C-axis Drude plasma energy and density of states near the Fermi level of crystals that contain copper

We calculated the c-axis Drude plasma energy and density of states near the Fermi level of 11 crystals that contain copper with r2SCAN in the unnamed code. The results are collected in the table below.

| crystal | structure | c-axis Drude plasma energy (eV) | DOS within 0.2 eV of the Fermi level (states/eV per atom) |
|---|---|---|---|
| BaCuSn3 | I4mm | 2.127 | 0.242 |
| TiCu | CsCl type | 4.169 | 0.532 |
| ZrTaCu2 | P-6m2 | 3.664 | 0.573 |
| SrCuPdGe2 | I-4m2 | 6.148 | 0.449 |
| Ti2CuW | P4/mmm | 4.340 | 0.946 |
| NbCu2Ir | P4/mmm | 3.872 | 0.897 |
| Ni3CuSn2 | P6/mmm | 6.622 | 0.482 |
| Cu2AgPt | P4mm | 6.596 | 0.315 |
| InCu2Sb | P-6m2 | 5.888 | 0.286 |
| InCu2Ag | P-6m2 | 7.244 | 0.327 |
| CuPt | R-3m | 5.045 | 0.389 |

Of all crystals in the table, InCu2Ag has the highest c-axis Drude plasma energy and BaCuSn3 the lowest. Knowing the c-axis Drude plasma energy of a crystal in this table does not tell us much about its density of states near the Fermi level.